Ran 7 crystals that contain phosphorus in VASP with PBE+D3(BJ). The table lists the resulting band gaps. Relaxation was done separately, with r2SCAN. Mean atomic mass is not a calculated result. It follows from the formula.

| crystal | band gap (eV) | mean atomic mass (u) |
|---|---|---|
| AlP (zinc blende) | 1.602 | 29.0 |
| CuPN2 (I-42d) | 1.855 | 30.6 |
| Al2AsP (P-4m2) | 1.249 | 40.0 |
| AlIn2BP4 (Cm) | 0.266 | 48.9 |
| ZnGeP2 (I-42d) | 1.214 | 50.0 |
| GaP (zinc blende) | 1.595 | 50.3 |
| In3AsP2 (P3m1) | 0.170 | 80.2 |

For band gap, CuPN2 is at the top with 1.855 eV and In3AsP2 at the bottom with 0.170 eV. Band gap and mean atomic mass tend to move in opposite directions here. There are exceptions. Compare GaP and AlIn2BP4. GaP has the larger band gap, 1.595 eV against 0.266 eV. But its mean atomic mass is higher, 50.3 u against 48.9 u.

Expect the PBE+D3(BJ) band gaps to be smaller than measured ones, as they usually are.